For 8 crystals that contain magnesium, the transverse speed of sound and maximum zone-centre phonon frequency without LO shift given in the table were obtained from PET-MAD-S 1.6+D3(BJ) calculations performed with UPET 0.3.1.

| crystal | transverse speed of sound (km/s) | max. phonon at Γ, no LO shift (cm⁻¹) |
|---|---|---|
| Mg5PbSe3S3 (Cm) | 1.78 | 385 |
| MgHgS2 (P-4m2) | 1.78 | 359 |
| Mg3SbP (P3m1) | 2.12 | 312 |
| Mg3HgSe2S2 (Pmm2) | 2.07 | 370 |
| MgZn4Se2S3 (R3m) | 2.59 | 378 |
| Mg6Te4SeS (C222) | 2.07 | 329 |
| Mg3Te2Se (I-4m2) | 2.01 | 312 |
| Mg2Cd2SeS3 (Pmm2) | 2.14 | 362 |

The transverse speed of sound does not follow the maximum zone-centre phonon frequency without LO shift in any evident way across this set.